This update covers 13 crystals that contain vanadium, with the longitudinal speed of sound, transverse speed of sound and density of each calculated with MACE-MPA-0 in MACE.

```
crystal	structure	longitudinal speed of sound (km/s)	transverse speed of sound (km/s)	density (g/cm³)
Sc4VN5	R-3m	9.47	5.71	4.6
ZrV2Si6	C222	8.25	4.96	4.8
V3C2	Pnma	9.04	4.63	6.0
TaNb3VN5	Cm	7.83	4.04	9.1
TiV7O16	P1	7.67	3.83	4.2
Ti3V2Ge3	P6_3/mcm	6.37	3.38	6.3
LaV2AgO6	P4/mmm	6.51	3.10	6.2
Mg7V	Fm-3m	5.65	3.06	2.1
Hf4VCr2N7	C2/m	5.70	3.03	10.9
Ta3NbV2N3	P1	5.90	2.96	11.3
Ta3Nb2VN6	P3	5.83	2.75	10.8
VMoTe2	P-3m1	4.07	2.15	7.7
VWC2	P-4m2	4.96	1.75	9.1
```

None of the other crystals reaches the transverse speed of sound of Sc4VN5, which is 5.71 km/s, and none goes below that of VWC2, which is 1.75 km/s. Where the transverse speed of sound is higher, the longitudinal speed of sound is usually higher too. Compare Mg7V with Ta3NbV2N3. The transverse speed of sound is higher for Mg7V (3.06 km/s against 2.96 km/s), but the longitudinal speed of sound of Mg7V is lower (5.65 km/s against 5.90 km/s).